The table lists the electron affinity, ionisation energy and band gap of 8 films with (001) faces, calculated with PBE0@PBE in GPAW. All calculations use structures previously relaxed with r2SCAN.

```
crystal      crystal structure    film  electron affinity (eV)  ionisation energy (eV)  band gap (eV)
Hf2N2O(001)               C2/c   4.8 Å                     1.5                     3.7          2.184
KSbS2(001)                C2/c  14.6 Å                     2.8                     5.5          2.768
PbSe(001)            rock salt   9.3 Å                     3.2                     5.1          1.862
HfSnO4(001)             P2_1/c   8.0 Å                     3.4                     8.2          4.864
SiO2(001)             P4_12_12   5.3 Å                     3.6                     9.7          6.122
AgCl(001)            rock salt  11.1 Å                     3.8                     7.1          3.363
TaNO(001)               P2_1/c   7.7 Å                     4.1                     7.9          3.891
NaIO4(001)              I4_1/a   8.8 Å                     4.8                    10.0          5.202
```

- At 10.0 eV, the ionisation energy of NaIO4(001) is the highest in the set, and at 3.7 eV, that of Hf2N2O(001) is the lowest.
- Crystals with a higher ionisation energy mostly have a larger band gap as well.
- The tendency fails for PbSe(001) and Hf2N2O(001). Although PbSe(001) has the higher ionisation energy, 5.1 eV against 3.7 eV, its band gap of 1.862 eV is smaller than the 2.184 eV of Hf2N2O(001).
- For the rest of the table the mean ionisation energy is 5.9 eV, compared with 7.9 eV for the 5 crystals that contain oxygen.